### Calculated ionisation energy and band gap for films with (100) faces

What follows is a table of ionisation energy and band gap for 18 films with (100) faces, computed with HSE06 in VASP 6.6.1. Before these calculations, the structures were relaxed with PBE, which is a different method from the one used for the values here.

<table>
<tr><th>crystal</th><th>crystal structure</th><th>film</th><th>ionisation energy (eV)</th><th>band gap (eV)</th></tr>
<tr><td>GeO2(100)</td><td>rutile</td><td>8.9 Å</td><td>9.80</td><td>3.701</td></tr>
<tr><td>Al2O3(100)</td><td>C2/m</td><td>5.8 Å</td><td>8.26</td><td>5.864</td></tr>
<tr><td>TiO2(100)</td><td>I4_1/amd</td><td>5.7 Å</td><td>7.96</td><td>3.708</td></tr>
<tr><td>GeSnO4(100)</td><td>Pmn2_1</td><td>9.3 Å</td><td>7.93</td><td>1.883</td></tr>
<tr><td>ZrTiO4(100)</td><td>I-4m2</td><td>7.8 Å</td><td>7.83</td><td>4.567</td></tr>
<tr><td>YTaO4(100)</td><td>I-4m2</td><td>8.0 Å</td><td>7.64</td><td>5.030</td></tr>
<tr><td>SrZrO3(100)</td><td>Pnma</td><td>11.8 Å</td><td>6.82</td><td>5.145</td></tr>
<tr><td>Al2AsP(100)</td><td>P-4m2</td><td>17.9 Å</td><td>5.93</td><td>1.729</td></tr>
<tr><td>Al5AsP4(100)</td><td>I-4</td><td>4.4 Å</td><td>5.91</td><td>1.426</td></tr>
<tr><td>Zn3Te2S(100)</td><td>I-4m2</td><td>4.2 Å</td><td>5.78</td><td>2.752</td></tr>
<tr><td>CaLaAlO4(100)</td><td>I4mm</td><td>7.5 Å</td><td>5.78</td><td>4.281</td></tr>
<tr><td>In2AsP(100)</td><td>Pmn2_1</td><td>8.6 Å</td><td>5.48</td><td>1.645</td></tr>
<tr><td>AlGa2SbAs2(100)</td><td>I-4m2</td><td>8.4 Å</td><td>5.21</td><td>1.488</td></tr>
<tr><td>Sn4PbSe5(100)</td><td>I4/mmm</td><td>8.6 Å</td><td>4.92</td><td>1.300</td></tr>
<tr><td>Si3GeSn2(100)</td><td>Imm2</td><td>8.3 Å, H-capped</td><td>4.84</td><td>1.418</td></tr>
<tr><td>SiGe(100)</td><td>Pnma</td><td>19.6 Å, H-capped</td><td>4.66</td><td>1.109</td></tr>
<tr><td>Na6PbO5(100)</td><td>I4mm</td><td>11.7 Å</td><td>4.15</td><td>0.826</td></tr>
<tr><td>Mg6SiGeSn(100)</td><td>Imm2</td><td>9.2 Å</td><td>4.02</td><td>0.876</td></tr>
</table>

- On the whole, the ionisation energy goes up with the band gap: where the band gap is larger, the ionisation energy is mostly higher too.
- The tendency does not hold for SrZrO3(100) and GeO2(100). Although SrZrO3(100) has a larger band gap (5.145 eV against 3.701 eV), its ionisation energy (6.82 eV) is lower than that of GeO2(100) (9.80 eV).
- The band gap ranges from 0.826 eV for Na6PbO5(100) up to 5.864 eV for Al2O3(100).
- Averaged over the 9 crystals that contain oxygen, the band gap is 3.889 eV. For the remaining crystals the mean is 1.527 eV.